**Results for change in volume per atom and distance to the site's neighbours of point defects in crystals that contain niobium**

Calculated values of the change in volume per atom and distance to the site's neighbours are given below for 12 point defects in crystals that contain niobium. They were obtained with PET-OMat-S, using UPET.

```
crystal     crystal structure                      defect  change in volume (%)  mean distance to neighbours (Å)
Nb3Au2                 I4/mmm  Mo-doped, cell of 25 atoms                -0.631                             3.04
TaNbAlCo                F-43m  Mn-doped, cell of 32 atoms                -1.680                             2.57
Nb3P2C                    R32  As-doped, cell of 24 atoms                 1.002                             2.56
Nb2W2CN3                   Pm  Mn-doped, cell of 24 atoms                -0.926                             2.25
Ti5NbN6                 P-3m1  Zr-doped, cell of 48 atoms                 0.485                             2.24
TiNbAlC                 P-3m1  Sc-doped, cell of 32 atoms                 0.842                             2.24
Ta3NbC2                  P2/m                     12.5% B                 0.560                             2.23
Nb3MoN4                 P-6m2                       25% C                 0.963                             2.20
HfNb3C4                  R-3m  Cr-doped, cell of 32 atoms                -1.142                             2.19
NbO2                   I4_1/a  Ta-doped, cell of 24 atoms                -0.239                             2.04
Ta2NbSbO10                 Cm                        5% N                 0.116                             2.00
NbSi3C4                  P3m1   N-doped, cell of 32 atoms                -0.783                             1.89
```

No clear relation between the distance to the site's neighbours and the change in volume per atom can be discerned in this table. The largest change in volume per atom in the table is found for As-doped Nb3P2C (1.002 %), and the smallest change in volume per atom for Mn-doped TaNbAlCo (-1.680 %). Although Ta3NbC2 with 12.5% B and Cr-doped HfNb3C4 hardly differ in the distance to the site's neighbours, at 2.23 Å and 2.19 Å, a clear difference is seen in the change in volume per atom, at 0.560 % and -1.142 %.